Data on maximum gap near the Fermi level and substitution energy for point defects in crystals that contain tantalum

We report the calculated maximum gap near the Fermi level and substitution energy of 8 point defects in crystals that contain tantalum. All values come from PBEsol runs in VASP.

```
crystal   crystal structure                      defect  max. gap near the Fermi level (eV)  substitution energy (eV)
YScTa2O8                 P2  Nb-doped, cell of 24 atoms                               3.747                      0.52
LuYTa2O8                 C2  Hf-doped, cell of 24 atoms                               3.941                      0.86
Ta2O5                  C2/m   F-doped, cell of 28 atoms                               3.272                      1.27
Ba4Ta2O9             P6_3/m  Mo-doped, cell of 30 atoms                               2.807                      3.66
TaVO5                P4/nmm  Ge-doped, cell of 28 atoms                               2.069                      4.37
TaNbO5                 P2/m   H-doped, cell of 28 atoms                               2.679                      4.50
YTaO4                  P2_1   N-doped, cell of 24 atoms                               2.174                      5.09
Li3TaO4                C2/c   P-doped, cell of 32 atoms                               1.510                      7.46
```

Among these crystals, the substitution energy of P-doped Li3TaO4 is highest, at 7.46 eV. That of Nb-doped YScTa2O8 is lowest, at 0.52 eV. In most cases, the maximum gap near the Fermi level is smaller where the substitution energy is higher. Hf-doped LuYTa2O8 departs from this trend: its substitution energy of 0.86 eV exceeds the 0.52 eV of Nb-doped YScTa2O8, yet its maximum gap near the Fermi level of 3.941 eV is larger than the 3.747 eV of Nb-doped YScTa2O8. A mean substitution energy of 2.16 eV is found for the 3 crystals that contain yttrium, against 4.25 eV for all others. All defects are neutral, and their energies refer to atoms exchanged with the pure elements.